This entry covers 8 crystals that contain hafnium. Their density and volume per atom were calculated with revPBE+D3(BJ), using VASP. The mean atomic mass is not a calculated result. It follows from the formula.

```
crystal            mean atomic mass (u)  density (g/cm³)  volume per atom (Å³)
HfB2 (P6/mmm)                     66.70             11.5                   9.6
HfO2 (fluorite)                   70.16             10.9                  10.7
HfSiO4 (I4_1/amd)                 45.10              6.9                  10.8
HfO2 (P4_2/nmc)                   70.16             10.6                  11.0
HfN (rock salt)                   96.25             14.1                  11.3
HfO2 (Pca2_1)                     70.16             10.2                  11.4
HfC (rock salt)                   95.25             12.9                  12.2
HfB (rock salt)                   94.65             11.5                  13.7
```

The volume per atom is largest for HfB, with 13.7 Å³. It is smallest for HfB2, with 9.6 Å³. A higher mean atomic mass usually goes with a larger volume per atom here. This is a tendency, not a strict rule. HfN has a higher mean atomic mass than HfB, at 96.25 u against 94.65 u. Yet its volume per atom is smaller, at 11.3 Å³ against 13.7 Å³. The mean atomic mass hardly separates HfN (96.25 u) from HfB (94.65 u). The volume per atom does, with 11.3 Å³ against 13.7 Å³.